The work function and surface energy of 12 films that contain tungsten were computed with PBE. GPAW was used for all runs, and the table shows the results.

| crystal | crystal structure | film | work function (eV) | surface energy (J/m²) |
|---|---|---|---|---|
| TiNi4W(100) | C2/m | 11.7 Å | 4.8 | 2.5 |
| NbW(010) | Cmme | 9.1 Å | 4.6 | 2.7 |
| CoWP(010) | Pnma | 3.8 Å | 4.5 | 2.2 |
| WMoSi2Ge2(010) | Cmmm | 8.1 Å | 4.4 | 1.6 |
| WSiGe(110) | I4mm | 7.0 Å | 4.3 | 1.9 |
| WSn2(0001) | P6_222 | 7.5 Å | 4.3 | 1.0 |
| TaNbW2(001) | C2/c | 9.2 Å | 4.7 | 2.7 |
| WSiC2(10-10) | P6_3mc | 5.4 Å | 4.7 | 1.7 |
| W2Mo(100) | C2/m | 9.5 Å | 4.0 | 3.6 |
| TiW4(100) | C2/m | 19.4 Å | 4.4 | 3.4 |
| Ta2WMo3(010) | Amm2 | 9.2 Å | 4.6 | 2.7 |
| Al12W(001) | Im-3 | 7.6 Å | 4.1 | 1.1 |

The largest work function belongs to TiNi4W(100), at 4.8 eV. The smallest belongs to W2Mo(100), at 4.0 eV. The surface energy does not follow the work function in any clear way here.